# Volume per atom and density across a set of crystals of space group P4/mmm that contain carbon

The entries of the following table give the volume per atom and density of 13 crystals of space group P4/mmm that contain carbon, as computed with PBE in VASP.

| crystal | volume per atom (Å³) | density (g/cm³) |
|---|---|---|
| NbC2 | 10.59 | 6.1 |
| Ta5C | 18.21 | 13.9 |
| WCF2 | 16.27 | 6.0 |
| SbC | 15.46 | 7.2 |
| Ta2AlC2N | 12.35 | 9.6 |
| Al3C4 | 11.70 | 2.6 |
| TiC2 | 16.11 | 2.5 |
| Mg3Co2C | 21.23 | 2.6 |
| TiW3C4 | 10.40 | 12.9 |
| LiLuC | 16.47 | 6.5 |
| Li4CF | 10.62 | 1.5 |
| Al2RuCN2 | 10.00 | 5.4 |
| SmGaC | 17.92 | 7.2 |

Among all entries, the largest volume per atom is found for Mg3Co2C and the smallest volume per atom for Al2RuCN2, with values of 21.23 Å³ and 10.00 Å³ respectively. No clear relation between the density and the volume per atom is apparent in this table.

The density of a crystal is its mean atomic mass divided by its volume per atom. With the mass in u and the volume in Å³, multiplying by 1.6605 gives the density in g/cm³. The density is nearly identical for NbC2 and WCF2, at 6.1 g/cm³ and 6.0 g/cm³, but their volume per atom differs markedly, being 10.59 Å³ and 16.27 Å³ respectively.